**Results for nitrogen vacancies: maximum atomic spin moment and gap between filled and empty levels**

For 11 nitrogen vacancies we calculated the maximum atomic spin moment and gap between filled and empty levels with LDA in CP2K 2026.2, and the results are in the table below. All geometries were relaxed with PBE beforehand.

| crystal | crystal structure | defect | max. spin moment of an atom (μB) | gap between filled and empty levels (eV) |
|---|---|---|---|---|
| ZnAl6SnN8 | Pm | N vacancy (site 4 of 6), cell of 31 atoms | 0.43 | 0.000 |
| AlN | wurtzite | N vacancy, cell of 47 atoms | 0.41 | 0.073 |
| Zr3Ge3N8 | R3 | N vacancy (next to 1 Ge and 2 Zr), cell of 27 atoms | 0.40 | 0.022 |
| SiGe5N8 | I-4 | N vacancy (next to 3 Ge), cell of 27 atoms | 0.40 | 0.000 |
| Al5GaN6 | P31m | N vacancy (site 3 of 3), cell of 35 atoms | 0.32 | 0.000 |
| AlB2N3 | Cm | N vacancy (next to 2 B), cell of 29 atoms | 0.32 | 0.395 |
| ZnSiN2 | R3m | N vacancy (next to 1 Si), cell of 27 atoms | 0.26 | 0.000 |
| Si3N4 | P6_3/m | N vacancy (site 1 of 2), cell of 27 atoms | 0.26 | 0.000 |
| Si3Ge3N8 | P31c | N vacancy (next to 3 Si), cell of 27 atoms | 0.25 | 0.000 |
| Ge3N4 | I-43d | N vacancy, cell of 27 atoms | 0.18 | 0.000 |
| Ca2NF | R-3m | N vacancy, cell of 27 atoms | 0.15 | 0.123 |

There is no clear pattern linking the maximum atomic spin moment to the gap between filled and empty levels in this table. Crystals that contain aluminium (4 of them) have a mean maximum atomic spin moment of 0.37 μB, compared with 0.27 μB for the others.